Crystals of space group R-3m, calculated minimum optical phonon frequency, maximum zone-centre phonon frequency without LO shift and volume per atom

For 9 crystals of space group R-3m, the minimum optical phonon frequency, maximum zone-centre phonon frequency without LO shift and volume per atom were computed at the PBE level in VASP and are listed here.

| crystal | min. optical phonon at Γ (cm⁻¹) | max. phonon at Γ, no LO shift (cm⁻¹) | volume per atom (Å³) |
|---|---|---|---|
| Cs2IF | 38 | 128.39 | 41.86 |
| TaAgN2 | 50 | 713.56 | 13.67 |
| AgSbS2 | 55 | 239.42 | 21.53 |
| CdSnF4 | 56 | 309.39 | 15.33 |
| KScO2 | 119 | 507.36 | 14.07 |
| NaScO2 | 159 | 517.65 | 12.03 |
| CaMgS2 | 164 | 306.74 | 20.48 |
| As | 179 | 243.48 | 22.67 |
| Al2PN | 187 | 481.14 | 12.06 |

The largest volume per atom in the table was found for Cs2IF, at 41.86 Å³. The smallest volume per atom was that of NaScO2, at 12.03 Å³. There was a general trend in the table for the volume per atom to be smaller when the maximum zone-centre phonon frequency without LO shift was higher. Comparing TaAgN2 with NaScO2 gave an exception. TaAgN2 had a higher maximum zone-centre phonon frequency without LO shift, 713.56 cm⁻¹ against 517.65 cm⁻¹, and still a volume per atom that was larger, 13.67 Å³ against 12.03 Å³.